**Computed density of states near the Fermi level, net spin moment per atom and surface energy across films with (111) faces**

This table collects calculated density of states near the Fermi level, net spin moment per atom and surface energy for 8 films with (111) faces, obtained with PBE in GPAW.

| crystal | crystal structure | film | DOS within 0.2 eV of the Fermi level (states/eV per atom) | net moment per atom (μB) | surface energy (J/m²) |
|---|---|---|---|---|---|
| FeSi2(111) | fluorite | 15.6 Å | 0.88 | 0.0 | 1.36 |
| VPt3(111) | Cu3Au type | 4.5 Å | 0.99 | 0.0 | 1.59 |
| FeNi3(111) | Cu3Au type | 6.1 Å | 0.98 | 1.3 | 2.03 |
| Co3Ag(111) | Cu3Au type | 8.5 Å | 0.96 | 1.4 | 1.38 |
| Fe3Ge(111) | Cu3Au type | 4.2 Å | 1.10 | 1.7 | 1.56 |
| Co(111) | Fd-3m | 9.4 Å | 1.19 | 1.8 | 2.42 |
| Fe3Pd(111) | Cu3Au type | 8.6 Å | 1.22 | 2.2 | 1.84 |
| Fe(111) | bcc | 5.7 Å | 1.24 | 2.7 | 2.77 |

In this table, net spin moment per atom and density of states near the Fermi level tend to rise together. The tendency does not hold for Co3Ag(111) and VPt3(111). With 1.4 μB against 0.0 μB, Co3Ag(111) leads in net spin moment per atom, while its density of states near the Fermi level of 0.96 states/eV per atom is lower than the 0.99 states/eV per atom of VPt3(111). The highest density of states near the Fermi level in the table belongs to Fe(111) (1.24 states/eV per atom), the lowest to FeSi2(111) (0.88 states/eV per atom).